### Silicon vacancies: outward shift of the neighbours, defect formation energy and maximum gap near the Fermi level

Here are 12 silicon vacancies with their outward shift of the neighbours, defect formation energy and maximum gap near the Fermi level. These values come from PBE calculations run in Quantum ESPRESSO 7.5.

| crystal | crystal structure | defect | mean outward shift of neighbours (Å) | defect formation energy (eV) | max. gap near the Fermi level (eV) |
|---|---|---|---|---|---|
| LaScSi2O7 | C2 | Si vacancy, cell of 32 atoms | −0.149 | 12.0 | 2.7 |
| Si14GeSn | P-42m | Si vacancy (site 3 of 5), cell of 31 atoms | 0.873 | 2.6 | 0.7 |
| Si5GeN8 | Pm | Si vacancy (site 4 of 5), cell of 27 atoms | 0.099 | 11.1 | 3.1 |
| SiS2 | I-42d | Si vacancy, cell of 23 atoms | −0.530 | 4.6 | 2.0 |
| SiC | P3m1 | Si vacancy (site 2 of 5), cell of 39 atoms | 0.256 | 6.8 | 0.4 |
| SiO2 | P3_121 | Si vacancy, cell of 26 atoms | −0.083 | 15.8 | 4.1 |
| ZrHfSi2O8 | I-4m2 | Si vacancy (site 2 of 2), cell of 35 atoms | 0.075 | 14.8 | 3.7 |
| Si5P6O25 | R-3 | Si vacancy (site 3 of 3), cell of 35 atoms | −0.075 | 14.6 | 5.2 |
| RbAlSiO4 | P6_3 | Si vacancy, cell of 41 atoms | 0.269 | 15.7 | 3.7 |
| TiSiO4 | P-6m2 | Si vacancy, cell of 35 atoms | −0.047 | 16.1 | 3.1 |
| Si3Ge3N8 | Pm | Si vacancy (site 3 of 3), cell of 27 atoms | 0.136 | 11.1 | 2.1 |
| Al2SiO5 | Pnma | Si vacancy, cell of 31 atoms | 0.150 | 14.6 | 3.7 |

In this set, the Si vacancy in Si14GeSn has the largest outward shift of the neighbours, 0.873 Å, and the Si vacancy in SiS2 the smallest, −0.530 Å. If you compare the outward shift of the neighbours column with the maximum gap near the Fermi level column, there is no clear pattern between them in this set. The mean outward shift of the neighbours is 0.369 Å for the 3 crystals that contain germanium and −0.015 Å for all the others. For clarity: the defects carry no charge, and the energies assume atoms are exchanged with the pure elements.